**Oxygen vacancies compared by gap between filled and empty levels, maximum shift of a host atom and outward shift of the neighbours**

For 16 oxygen vacancies, we calculated the gap between filled and empty levels, maximum shift of a host atom and outward shift of the neighbours with PBE, using the unnamed code, and collect the results here.

```
crystal    crystal structure                                               defect  gap between filled and empty levels (eV)  max. shift of a host atom (Å)  mean outward shift of neighbours (Å)
SiO2                  P3_221                          O vacancy, cell of 26 atoms                                      5.46                           0.66                                 -0.33
Si3GeO8                 P2/m            O vacancy (site 2 of 4), cell of 47 atoms                                      3.02                           0.20                                 -0.02
Al2GaInO6                 Cm           O vacancy (next to 1 Ga), cell of 29 atoms                                      2.48                           0.25                                 -0.25
AlGa3O6                   R3            O vacancy (site 2 of 2), cell of 39 atoms                                      2.31                           0.49                                 -0.06
MgZnO2                  Cmmm            O vacancy (site 1 of 2), cell of 31 atoms                                      1.94                           0.20                                 -0.10
ScGaO3                    Cm  O vacancy (next to 1 Ga and 3 Sc), cell of 29 atoms                                      1.85                           0.25                                 -0.04
Ga3InO6                   Cm            O vacancy (site 1 of 6), cell of 29 atoms                                      1.74                           0.24                                 -0.05
MgZn5O6                   Cm            O vacancy (site 6 of 6), cell of 35 atoms                                      1.66                           0.21                                 -0.12
CsAgO                 I4/mmm                          O vacancy, cell of 35 atoms                                      1.35                           0.19                                 -0.04
InGaZnO4                 R3m           O vacancy (next to 3 Ga), cell of 27 atoms                                      1.26                           0.10                                 -0.08
SiGeSn2O8               Cmm2            O vacancy (site 3 of 4), cell of 23 atoms                                      1.26                           0.31                                 -0.04
NbAlO4                  C2/m            O vacancy (site 1 of 4), cell of 35 atoms                                      1.22                           0.15                                 -0.02
NaLiI6O16                P-4            O vacancy (site 4 of 4), cell of 23 atoms                                      1.20                           0.79                                  0.17
SnO2                P4_2/mnm                          O vacancy, cell of 23 atoms                                      0.93                           0.07                                 -0.04
ZrO2                  Pca2_1            O vacancy (3-fold site), cell of 23 atoms                                      0.87                           0.08                                  0.02
Zr2HfTiO8                 Pm            O vacancy (site 4 of 8), cell of 23 atoms                                      0.44                           0.14                                  0.03
```

Crystals with a larger gap between filled and empty levels tend to have a smaller outward shift of the neighbours. Despite a gap between filled and empty levels of 3.02 eV, larger than the 1.26 eV of the O vacancy in InGaZnO4, the O vacancy in Si3GeO8 has an outward shift of the neighbours of -0.02 Å, which is larger than the -0.08 Å of the O vacancy in InGaZnO4. The 3 crystals that contain silicon have a mean gap between filled and empty levels of 3.25 eV, the others 1.48 eV. In this set, the gap between filled and empty levels is largest for the O vacancy in SiO2 (5.46 eV) and smallest for the O vacancy in Zr2HfTiO8 (0.44 eV).